# Calculated density, mean nearest-neighbour distance and band gap of crystals of space group Cc that contain nitrogen

Below you will find 6 crystals of space group Cc that contain nitrogen. Their density, mean nearest-neighbour distance and band gap were computed with HSE06 in VASP. We list the mean atomic mass for reference. It is obtained from the formula alone.

```
crystal   density (g/cm³)  mean nearest-neighbour distance (Å)  band gap (eV)  mean atomic mass (u)
PNO                   2.6                                 1.56          6.741                  20.3
SiGeN2O               3.8                                 1.69          5.594                  28.9
HfGeN2O               5.8                                 1.82          4.841                  59.0
AsNO                  3.8                                 1.73          4.222                  35.0
SbNO                  4.0                                 1.92          2.691                  50.6
Zn2P3C2N              2.6                                 1.64          1.733                  32.7
```

If you compare pairs of crystals, the one with the higher density mostly also has the larger mean nearest-neighbour distance. Not every pair follows this. For HfGeN2O the density is 5.8 g/cm³ and the mean nearest-neighbour distance is 1.82 Å. For SbNO they are 4.0 g/cm³ and 1.92 Å. So the higher density here comes with the smaller mean nearest-neighbour distance. In the series PNO 2.6 g/cm³, AsNO 3.8 g/cm³, SbNO 4.0 g/cm³, only one element changes, moving down a group, and the density increases every time.